This table covers 10 crystals of three elements. Their elastic constant C11 and volume per atom were calculated with GFN1-xTB using tblite 0.8.0.

| crystal | structure | C11 (GPa) | volume per atom (Å³) |
|---|---|---|---|
| Ag5Br4F | I4/mmm | 66.75 | 24.6 |
| In7As6P | R3 | 75.77 | 27.9 |
| LiW6Se8 | R-3 | 83.58 | 19.6 |
| SiGeSn2 | P3m1 | 94.46 | 27.6 |
| ZnPb6Se7 | R-3m | 95.48 | 25.5 |
| Ga7SbAs6 | I-4m2 | 96.06 | 24.8 |
| Ga3In2P5 | R3m | 118.87 | 23.7 |
| VGa3O7 | R3m | 167.35 | 11.9 |
| Co3PdSi4 | R3 | 243.07 | 12.3 |
| Si5SnN8 | F-43m | 351.57 | 9.4 |

Of the crystals listed, Si5SnN8 has the highest elastic constant C11, 351.57 GPa, and Ag5Br4F the lowest, 66.75 GPa. The elastic constant C11 and the volume per atom mostly move in opposite directions in this table. Against the trend, SiGeSn2 combines a higher elastic constant C11 than Ag5Br4F (94.46 GPa versus 66.75 GPa) with a larger volume per atom (27.6 Å³ versus 24.6 Å³). In the comparison of Ga7SbAs6 with LiW6Se8, too, the tendency does not hold. With 96.06 GPa, Ga7SbAs6 has the higher elastic constant C11 of the two (LiW6Se8: 83.58 GPa), yet its volume per atom of 24.8 Å³ is larger than the 19.6 Å³ found for LiW6Se8.